Results for crystals that contain zirconium: formation energy and mean nearest-neighbour distance

For 12 crystals that contain zirconium we calculated formation energy and mean nearest-neighbour distance with PBE, using VASP 6.6.1, and collected the results in the table.

| crystal | structure | formation energy (eV/atom) | mean nearest-neighbour distance (Å) |
|---|---|---|---|
| ZrHfAlPd | F-43m | −0.1897 | 2.889 |
| ZrTaSi2 | Cmmm | −0.3769 | 2.645 |
| ZrHfC2 | Cm | −0.9671 | 2.330 |
| ZrHf2Se6 | Immm | −0.9715 | 2.793 |
| ZrNiP2 | P4/nmm | −0.9767 | 2.464 |
| ZrTi2N3 | I4/mmm | −1.6904 | 2.105 |
| Zr2Hf5N7 | C2/m | −1.7635 | 2.256 |
| Sr2ZrPbO6 | Fm-3m | −2.4616 | 2.263 |
| Na2ZrAlBO6 | R3m | −2.5151 | 1.784 |
| ZrPb3F10 | Pmmm | −2.7757 | 2.359 |
| ScZrTiTaO8 | I-4 | −3.1388 | 1.985 |
| ZrHf2O6 | Immm | −3.4488 | 2.197 |

The mean nearest-neighbour distance ranges from 1.784 Å for Na2ZrAlBO6 up to 2.889 Å for ZrHfAlPd. In most pairs, the crystal with the larger mean nearest-neighbour distance also has the higher formation energy. The tendency does not hold for ZrPb3F10 and ZrTi2N3. The mean nearest-neighbour distance of ZrPb3F10 is larger, at 2.359 Å against 2.105 Å, but its formation energy is lower: −2.7757 eV/atom against −1.6904 eV/atom. The same happens for ZrHf2O6 and Na2ZrAlBO6. Although ZrHf2O6 has the larger mean nearest-neighbour distance of the two (2.197 Å for ZrHf2O6, 1.784 Å for Na2ZrAlBO6), its formation energy is lower, with −3.4488 eV/atom against −2.5151 eV/atom for Na2ZrAlBO6. A close match in mean nearest-neighbour distance does not mean a close formation energy: ZrHfC2 (2.330 Å, −0.9671 eV/atom) and ZrPb3F10 (2.359 Å, −2.7757 eV/atom) show this.